Point defects in crystals that contain tantalum: defect formation energy and maximum shift of a host atom

In this example, 8 point defects in crystals that contain tantalum are compared. Their defect formation energy and maximum shift of a host atom were calculated with PBE+D3(BJ), using VASP 6.6.1.

| crystal | crystal structure | defect | defect formation energy (eV) | max. shift of a host atom (Å) |
|---|---|---|---|---|
| Ta2Mo2Se3S5 | Pm | Mo vacancy (next to 5 S and 1 Se), cell of 23 atoms | 4.68 | 0.635 |
| TaSeS | P3m1 | Ta vacancy (site 4 of 4), cell of 35 atoms | 4.07 | 1.453 |
| Hf2TaSeS5 | P3m1 | S vacancy (site 5 of 5), cell of 35 atoms | 3.36 | 0.410 |
| TaWSe4 | P-6m2 | Se vacancy (next to 3 Ta), cell of 23 atoms | 2.93 | 0.143 |
| Ta2PdS6 | C2/m | S vacancy (site 2 of 3), cell of 26 atoms | 2.80 | 0.169 |
| TaWMo2Se8 | Pmm2 | W-on-Mo antisite (site 2 of 2), cell of 24 atoms | 0.38 | 0.006 |
| TaW3Se8 | Pmm2 | Ta-on-W antisite (site 1 of 3), cell of 24 atoms | -0.67 | 0.052 |
| TaNbW2Se8 | Pmm2 | Nb-on-W antisite (site 1 of 2), cell of 24 atoms | -0.91 | 0.029 |

When the crystals are compared in pairs, the one with the larger maximum shift of a host atom usually also has the higher defect formation energy. Not all crystals follow the trend, as the Ta vacancy in TaSeS and the Mo vacancy in Ta2Mo2Se3S5 show. The maximum shift of a host atom is larger for the Ta vacancy in TaSeS (1.453 Å versus 0.635 Å), but the defect formation energy of the Ta vacancy in TaSeS, 4.07 eV, is lower than that of the Mo vacancy in Ta2Mo2Se3S5, 4.68 eV. For the Mo vacancy in Ta2Mo2Se3S5, the defect formation energy is highest in the table, at 4.68 eV. For the Nb-on-W antisite in TaNbW2Se8, it is lowest, at -0.91 eV. The defect energies are given for neutral defects, with atoms exchanged with the pure elements.